The table below collects the surface energy and density of states near the Fermi level of 8 films with (001) faces, all of which were calculated with PBE in GPAW 26.7.0.

| crystal | crystal structure | film | surface energy (J/m²) | DOS within 0.2 eV of the Fermi level (states/eV per atom) |
|---|---|---|---|---|
| VO2(001) | P4_2/mnm | 5.7 Å | 0.976 | 0.497 |
| WSi2(001) | I4/mmm | 7.8 Å | 2.422 | 0.626 |
| Ni2Ge(001) | Pnma | 7.3 Å | 1.547 | 0.612 |
| NbC(001) | rock salt | 13.5 Å | 1.373 | 0.344 |
| GaHg(001) | P2_13 | 5.7 Å | 0.174 | 0.383 |
| W(001) | bcc | 15.9 Å | 4.022 | 0.772 |
| Cu2Ru(001) | I4/mmm | 11.6 Å | 1.604 | 0.959 |
| Al2Ni(001) | Immm | 8.0 Å | 1.543 | 0.560 |

The density of states near the Fermi level and the surface energy broadly move together in this set, so that crystals with a higher density of states near the Fermi level mostly show a higher surface energy as well. VO2(001) runs against this tendency: its density of states near the Fermi level of 0.497 states/eV per atom is higher than that of NbC(001) (0.344 states/eV per atom), yet its surface energy, 0.976 J/m², is lower than the 1.373 J/m² found for NbC(001).